Computed surface energy and ionisation energy in films that contain germanium

The values in this table were calculated, not taken from elsewhere: surface energy and ionisation energy for 9 films that contain germanium, from r2SCAN runs in VASP 6.6.1.

```json
[
  {"crystal": "TiGeO4(001)", "crystal structure": "P2_1/c", "film": "7.4 Å", "surface energy (J/m²)": 1.4, "ionisation energy (eV)": 6.95},
  {"crystal": "SiGeO4(001)", "crystal structure": "P2_1", "film": "7.0 Å", "surface energy (J/m²)": 1.7, "ionisation energy (eV)": 8.36},
  {"crystal": "GeO2(101)", "crystal structure": "rutile", "film": "7.3 Å", "surface energy (J/m²)": 1.8, "ionisation energy (eV)": 7.64},
  {"crystal": "MgGeO2(001)", "crystal structure": "Pnma", "film": "5.0 Å", "surface energy (J/m²)": 0.5, "ionisation energy (eV)": 6.23},
  {"crystal": "ZrGeO4(001)", "crystal structure": "I4_1/a", "film": "5.3 Å", "surface energy (J/m²)": 1.1, "ionisation energy (eV)": 7.71},
  {"crystal": "CaGaGeH(11-20)", "crystal structure": "P3m1", "film": "8.3 Å", "surface energy (J/m²)": 0.9, "ionisation energy (eV)": 4.29},
  {"crystal": "BaGeO3(001)", "crystal structure": "P2_12_12_1", "film": "12.8 Å", "surface energy (J/m²)": 0.4, "ionisation energy (eV)": 5.42},
  {"crystal": "BaLi2GeS4(100)", "crystal structure": "I-42m", "film": "6.7 Å", "surface energy (J/m²)": 0.5, "ionisation energy (eV)": 6.39},
  {"crystal": "GeSn2Te2Se(11-20)", "crystal structure": "P3m1", "film": "8.5 Å", "surface energy (J/m²)": 0.2, "ionisation energy (eV)": 4.89}
]
```

GeO2(101) had the highest surface energy in the table (1.8 J/m²), and GeSn2Te2Se(11-20) had the lowest surface energy (0.2 J/m²). There was a general tendency for a higher ionisation energy to go with a higher surface energy. BaGeO3(001) and CaGaGeH(11-20) did not fit this. The ionisation energy of BaGeO3(001) was higher (5.42 eV against 4.29 eV), but its surface energy was lower, 0.4 J/m² against 0.9 J/m². A close pair in ionisation energy was GeO2(101) and ZrGeO4(001), at 7.64 eV and 7.71 eV. Their surface energy was not close at all: 1.8 J/m² and 1.1 J/m².